## Results for crystals that contain oxygen: mean nearest-neighbour distance, band gap and density

For 10 crystals that contain oxygen, I calculated the mean nearest-neighbour distance, band gap and density with r2SCAN+D4 in the unnamed code, and the results are in the table below.

| crystal | structure | mean nearest-neighbour distance (Å) | band gap (eV) | density (g/cm³) |
|---|---|---|---|---|
| LaInO3 | R-3c | 2.184 | 3.7 | 7.2 |
| GaInCdO4 | Imma | 2.050 | 1.7 | 6.8 |
| InGaZnO4 | Imma | 2.014 | 2.3 | 6.5 |
| AlInCu2O5 | P6_3/mmc | 1.919 | 0.0 | 5.8 |
| MgZnO2 | P4/mmm | 2.112 | 2.4 | 5.3 |
| GaCuSiO4 | Cc | 1.692 | 0.9 | 4.8 |
| Mg3ZnO4 | P4/mmm | 2.096 | 3.4 | 4.5 |
| SiO2 | P4_2/mnm | 1.757 | 6.6 | 4.3 |
| CaBeO4 | P2_1/c | 1.667 | 2.8 | 3.4 |
| H4C9N2O | C2/m | 1.201 | 1.7 | 1.7 |

Looking at mean nearest-neighbour distance, LaInO3 comes out highest at 2.184 Å and H4C9N2O lowest at 1.201 Å. Broadly speaking, a crystal with a higher density also has a larger mean nearest-neighbour distance, but the pattern is not strict.

Compare AlInCu2O5 with Mg3ZnO4. The density of AlInCu2O5 is higher (5.8 g/cm³ against 4.5 g/cm³), and still its mean nearest-neighbour distance of 1.919 Å is smaller than that of Mg3ZnO4, which is 2.096 Å. GaInCdO4 and MgZnO2 are another exception: GaInCdO4 has the higher density (6.8 g/cm³ against 5.3 g/cm³), yet its mean nearest-neighbour distance is smaller than that of MgZnO2 (2.050 Å against 2.112 Å).